For this exercise we computed the density of states near the Fermi level and formation energy of 15 crystals that contain silver with PBE, using VASP, and collected the results in the following table. Only the mean atomic mass stands apart here, as it is obtained from the formula and not from the calculations.

| crystal | structure | DOS within 0.2 eV of the Fermi level (states/eV per atom) | formation energy (eV/atom) | mean atomic mass (u) |
|---|---|---|---|---|
| Ag2Au5 | R-3m | 0.286 | −0.03 | 171.51 |
| Hf2Ag | I4/mmm | 0.423 | −0.12 | 154.95 |
| AgHg | CsCl type | 0.275 | 0.08 | 154.23 |
| AlAgAu4 | P-6m2 | 0.292 | −0.14 | 153.79 |
| AgAuSn | R3m | 0.325 | 0.01 | 141.18 |
| YAgPb | P-62m | 0.163 | −0.41 | 134.66 |
| Ag3Au | R-3m | 0.268 | −0.02 | 130.15 |
| AgInTe2 | R3m | 0.193 | −0.24 | 119.47 |
| CdAg2Ge | Heusler | 0.341 | 0.13 | 100.19 |
| FeAg3 | Pmm2 | 0.812 | 0.29 | 94.86 |
| Ni3Ag2Ru5 | Cmmm | 1.346 | 0.44 | 89.72 |
| Al3Ag2 | C2/m | 0.300 | −0.01 | 59.34 |
| Al4NiCu2Ag | Pmmm | 0.237 | −0.23 | 50.20 |
| Ag2BC2 | I4/mmm | 0.361 | 1.16 | 50.11 |
| CoAgB2 | Amm2 | 0.438 | 0.30 | 47.11 |

As a rule, though not without exceptions, the crystals whose density of states near the Fermi level is higher are also those whose formation energy is higher. You can see an exception in Hf2Ag and AgHg: Hf2Ag has the higher density of states near the Fermi level of the two, 0.423 states/eV per atom compared with 0.275 states/eV per atom, and still its formation energy (−0.12 eV/atom) is lower than that of AgHg (0.08 eV/atom). You will find one more exception when you look at AlAgAu4 and Ag3Au: the density of states near the Fermi level of AlAgAu4 is higher, 0.292 states/eV per atom against 0.268 states/eV per atom, while its formation energy is still lower, −0.14 eV/atom compared with −0.02 eV/atom. As for the formation energy, the two ends of the range are marked by Ag2BC2 with 1.16 eV/atom and by YAgPb with −0.41 eV/atom.